The table below lists the ionisation energy, electron affinity and minimum direct gap of 7 films with (110) faces, all calculated with PBE0 in the unnamed plane-wave code. The calculations started from crystal structures that had been relaxed with PBEsol.

| crystal | crystal structure | film | ionisation energy (eV) | electron affinity (eV) | minimum direct gap (eV) |
|---|---|---|---|---|---|
| MgF2(110) | rutile | 9.8 Å | 10.8 | 1.94 | 8.8 |
| Si2N2O(110) | Cmc2_1 | 14.1 Å | 8.0 | 2.05 | 6.2 |
| SiGeO4(110) | I4_1md | 4.3 Å | 10.3 | 4.57 | 5.8 |
| ScAlN2(110) | P4/mmm | 17.2 Å | 4.5 | 1.61 | 2.9 |
| ScInN2(110) | P4/mmm | 4.5 Å | 4.4 | 3.00 | 2.2 |
| InAs(110) | zinc blende | 15.1 Å | 5.5 | 3.86 | 1.7 |
| ScNiSb(110) | half-Heusler | 14.9 Å | 4.3 | 3.27 | 1.2 |

On the whole, the ionisation energy was higher where the minimum direct gap was larger, although the tendency was not strict. Against this tendency, Si2N2O(110) had a larger minimum direct gap than SiGeO4(110) (6.2 eV against 5.8 eV) but an ionisation energy that was lower (8.0 eV against 10.3 eV).